The following table contains calculated formation energy and volume per atom for 9 crystals of space group Imm2. All calculations used SevenNet-l3i5+D3(BJ) and were run in SevenNet 0.13.0.

```
crystal    formation energy (eV/atom)  volume per atom (Å³)
B5SbAs2P2                     -0.0844                  13.4
Si3Sn3N8                      -0.3727                  10.9
TaNbN2                        -1.1110                  10.7
YSc3AlN5                      -1.8023                  11.4
ZrTiPb2O6                     -2.4175                  13.7
BaTi2SnO6                     -2.7520                  13.0
BaTi2PbO6                     -2.7729                  12.8
YAl2InO6                      -2.8411                  10.2
BaSrTi2O6                     -3.2022                  12.6
```

The data do not reveal any clear connection between the volume per atom and the formation energy. Across the table, the formation energy is highest for B5SbAs2P2 (-0.0844 eV/atom) and lowest for BaSrTi2O6 (-3.2022 eV/atom). The 5 crystals that contain oxygen have a mean formation energy of -2.7971 eV/atom, compared with -0.8426 eV/atom for the remainder.